Crystals of two elements: Fermi velocity and density of states near the Fermi level

We calculated Fermi velocity and density of states near the Fermi level for 12 crystals of two elements with MS2, using VASP. The table gives the results. The calculations use structures relaxed with PBEsol. The mean atomic mass column follows directly from each formula and was not calculated.

```
crystal,structure,mean Fermi velocity (×10⁵ m/s),DOS within 0.2 eV of the Fermi level (states/eV per atom),mean atomic mass (u)
Cu3Pt,R-3m,8.743,0.331,96.4
CuSn,NiAs type,11.965,0.307,91.1
LaCu2,P6/mmm,5.443,0.604,88.7
CuRu,Cmmm,3.642,1.256,82.3
CoRh,WC type,4.157,0.893,80.9
MnAs,NiAs type,4.291,0.548,64.9
MoN,NiAs type,7.161,0.452,55.0
MoN,WC type,6.570,0.525,55.0
MoN,rock salt,6.170,0.809,55.0
NbN,rock salt,9.226,0.413,53.5
SbO2,fluorite,3.909,0.463,51.3
VN,rock salt,4.520,0.759,32.5
```

The Fermi velocity and the density of states near the Fermi level largely run against each other: a higher Fermi velocity usually comes with a lower density of states near the Fermi level. Against this tendency, MoN (rock salt) has a higher Fermi velocity than SbO2 (6.170 ×10⁵ m/s against 3.909 ×10⁵ m/s) and still a higher density of states near the Fermi level (0.809 states/eV per atom against 0.463 states/eV per atom). The highest density of states near the Fermi level is found for CuRu and the lowest density of states near the Fermi level for CuSn, at 1.256 states/eV per atom and 0.307 states/eV per atom.